# Crystals of space group I4/mcm: density and mean nearest-neighbour distance

I used the unnamed code with PBE to calculate the density and mean nearest-neighbour distance of 16 crystals of space group I4/mcm, and the table lists the results.

| crystal | density (g/cm³) | mean nearest-neighbour distance (Å) |
|---|---|---|
| CaMnF4 | 3.5 | 2.135 |
| YScO3 | 4.8 | 2.111 |
| ZnCuF4 | 5.1 | 1.974 |
| TiV4Si3 | 5.2 | 2.467 |
| YAlO3 | 5.3 | 1.979 |
| CdCuF4 | 5.4 | 1.997 |
| KBa4Bi3O | 5.8 | 2.930 |
| SrSnO3 | 6.2 | 2.186 |
| LaTiO3 | 6.3 | 2.113 |
| ZnPbS2 | 6.5 | 2.589 |
| ZnPbSe2 | 7.4 | 2.711 |
| MnGe2 | 7.5 | 2.549 |
| ZnPbTe2 | 7.6 | 2.903 |
| In2Ni | 8.4 | 2.751 |
| Tl2Pt | 14.3 | 2.942 |
| GaPt3 | 17.7 | 2.629 |

Where one crystal has a larger mean nearest-neighbour distance than another, its density is in most cases higher too. KBa4Bi3O does not fit this tendency: its mean nearest-neighbour distance is larger than that of MnGe2 (2.930 Å against 2.549 Å), yet its density is lower (5.8 g/cm³ against 7.5 g/cm³). Another case I found runs against the trend as well. For CaMnF4 the mean nearest-neighbour distance is 2.135 Å and for YAlO3 it is 1.979 Å, so CaMnF4 has the larger mean nearest-neighbour distance. Even so, the density of CaMnF4, 3.5 g/cm³, is lower than that of YAlO3, 5.3 g/cm³. Taking the 3 crystals that contain fluorine as a group, I obtain a mean density of 4.7 g/cm³, against 7.9 g/cm³ for all other entries. The mean nearest-neighbour distance does not separate KBa4Bi3O and Tl2Pt (2.930 Å against 2.942 Å), but the density does, at 5.8 g/cm³ and 14.3 g/cm³. Of the crystals in the table, GaPt3 has the highest density (17.7 g/cm³) and CaMnF4 the lowest (3.5 g/cm³).

PBE generally gives slightly larger volumes than measured, and hence slightly lower densities.